**Mean nearest-neighbour distance and bulk modulus computed for a set of crystals that contain phosphorus**

Computed values of the mean nearest-neighbour distance and bulk modulus are given for 10 crystals that contain phosphorus. We used SevenNet-0 within SevenNet.

| crystal | mean nearest-neighbour distance (Å) | bulk modulus (GPa) |
|---|---|---|
| In8Sb3As2P3 (Pm) | 2.65 | 41 |
| InP (zinc blende) | 2.58 | 58 |
| AlIn4BiP4 (Cm) | 2.54 | 49 |
| Al2In3As4P (Imm2) | 2.52 | 54 |
| Al3In3SbAs3P2 (P31m) | 2.51 | 58 |
| Al3SbAsP (Imm2) | 2.47 | 67 |
| Bi4PBrO4 (C2/m) | 2.47 | 67 |
| In6PN5 (Cm) | 2.22 | 100 |
| Al2PN (R3m) | 2.01 | 85 |
| AsP2N5 (Cm) | 1.70 | 101 |

In8Sb3As2P3 has the largest mean nearest-neighbour distance in the table, at 2.65 Å. AsP2N5 has the smallest, at 1.70 Å. Crystals with a larger mean nearest-neighbour distance tend to have a lower bulk modulus. The trend is not strict. An exception appears for InP and Al2In3As4P. Their mean nearest-neighbour distances are 2.58 Å and 2.52 Å, so the mean nearest-neighbour distance of InP is larger. Their bulk moduli are 58 GPa and 54 GPa, so the bulk modulus of InP is higher.